## Defect formation energy and maximum shift of a host atom of point defects in crystals that contain indium

Each row gives the defect formation energy and maximum shift of a host atom of one of 9 point defects in crystals that contain indium, as calculated with SevenNet-l3i5 in SevenNet.

```
crystal,crystal structure,defect,defect formation energy (eV),max. shift of a host atom (Å)
InAs,wurtzite,"Ar interstitial, cell of 37 atoms",0.8,0.0
Al2GaIn2Sb5,R3m,"In-on-Sb antisite (next to 3 Al and 1 In), cell of 30 atoms",1.1,0.1
Sc5InN6,P-3m1,"Li interstitial, cell of 37 atoms",2.0,0.3
YScInN3,P3m1,"Li interstitial, cell of 25 atoms",2.1,0.3
In5SbAs4,R3m,"Sb interstitial, cell of 31 atoms",2.4,2.3
InN,rock salt,"Co interstitial, cell of 33 atoms",2.7,0.3
Al3In3Sb4P2,P3m1,"P vacancy (next to 4 Al), cell of 35 atoms",2.8,1.0
GaInN2,P3m1,"N vacancy (next to 3 Ga and 1 In), cell of 35 atoms",2.9,0.4
AlGaIn2N4,Pm,"Ga interstitial, cell of 33 atoms",4.0,0.9
```

Maximum shift of a host atom and defect formation energy tend to rise together in this table. The tendency fails for the Sb interstitial in In5SbAs4 and the N vacancy in GaInN2. Although the Sb interstitial in In5SbAs4 has the larger maximum shift of a host atom (2.3 Å against 0.4 Å), its defect formation energy is lower (2.4 eV against 2.9 eV). The largest maximum shift of a host atom in the table belongs to the Sb interstitial in In5SbAs4 (2.3 Å), the smallest to the Ar interstitial in InAs (0.0 Å). All defects here are neutral. Energies are given for atom exchange with the pure elements.